The table below lists the densities of states near the Fermi level of 7 crystals that contain gallium, calculated with r2SCAN in VASP 6.6.1. Prior to these calculations, all structures were relaxed with PBE. The mean atomic mass requires no calculation of the crystal, as it is fixed by the chemical formula.

```
crystal   structure  mean atomic mass (u)  DOS within 0.2 eV of the Fermi level (states/eV per atom)
LuGa2Pd        Cmmm                105.21                                                      0.468
GaAlSb2          Cm                 85.06                                                      0.370
GaB2Sb3        P3m1                 76.10                                                      0.079
Ga4As3N        Cmmm                 64.71                                                      0.419
Ga4AsPN2       P3m1                 51.60                                                      0.064
Ga2PN           R3m                 46.11                                                      0.064
Al3GaPN3       P3m1                 27.96                                                      0.051
```

Crystals with a higher mean atomic mass tend to have a higher density of states near the Fermi level as well, although the relation is not strict. Not every pair follows the trend, however. GaAlSb2 has a higher mean atomic mass than Ga4As3N, with 85.06 u compared with 64.71 u, but its density of states near the Fermi level of 0.370 states/eV per atom is lower than the 0.419 states/eV per atom of Ga4As3N.